Calculated mean nearest-neighbour distance, density and minimum direct gap (method PBE+rVV10L, code VASP 6.6.1) are tabulated for 19 crystals of two elements. The column for mean atomic mass is derived from the formula alone.

| crystal | structure | mean nearest-neighbour distance (Å) | density (g/cm³) | minimum direct gap (eV) | mean atomic mass (u) |
|---|---|---|---|---|---|
| BN | P-6m2 | 1.4500 | 2.229 | 4.461 | 12.41 |
| BN | Fmm2 | 1.4498 | 2.202 | 4.490 | 12.41 |
| BN | P6_3/mmc | 1.4499 | 2.200 | 3.733 | 12.41 |
| BN | NiAs type | 1.7568 | 3.801 | 5.105 | 12.41 |
| MgO | rock salt | 2.1167 | 3.528 | 4.528 | 20.15 |
| MgCl2 | CdI2 type | 2.5136 | 2.289 | 5.442 | 31.74 |
| GaN | wurtzite | 1.9614 | 5.967 | 1.730 | 41.87 |
| GaN | zinc blende | 1.9636 | 5.964 | 1.563 | 41.87 |
| MoS2 | P6_3/mmc | 2.4093 | 4.874 | 1.669 | 53.36 |
| MoS2 | R3m | 2.4078 | 4.879 | 1.726 | 53.36 |
| MgBr2 | CdI2 type | 2.6866 | 3.713 | 4.264 | 61.37 |
| SnC | zinc blende | 2.2013 | 6.608 | 0.614 | 65.36 |
| CdS | wurtzite | 2.5525 | 4.677 | 1.073 | 72.23 |
| WS2 | P6_3/mmc | 2.4171 | 7.479 | 1.799 | 82.65 |
| RuSe2 | Pa-3 | 2.4857 | 8.053 | 0.582 | 86.34 |
| CdSe | wurtzite | 2.6678 | 5.428 | 0.509 | 95.69 |
| RuTe2 | Pnnm | 2.6368 | 8.523 | 1.033 | 118.76 |
| BaTe | rock salt | 3.5184 | 5.050 | 1.878 | 132.47 |
| PbSe | rock salt | 3.0873 | 8.075 | 0.325 | 143.09 |

MgCl2 has the largest minimum direct gap in the table (5.442 eV), and PbSe has the smallest minimum direct gap (0.325 eV). Density and minimum direct gap mostly move in opposite directions in this set.

The trend does not hold for BN (NiAs type) compared with BN (P6_3/mmc). With a density of 3.801 g/cm³ against 2.200 g/cm³, BN (NiAs type) still has the larger minimum direct gap, 5.105 eV against 3.733 eV. WS2 versus CdS is a further counterexample: the density is higher for WS2 (7.479 g/cm³ against 4.677 g/cm³), whereas the minimum direct gap is larger for WS2 (1.799 eV against 1.073 eV). The 3 crystals that contain magnesium have a mean minimum direct gap of 4.745 eV. For the others, the mean is 2.018 eV.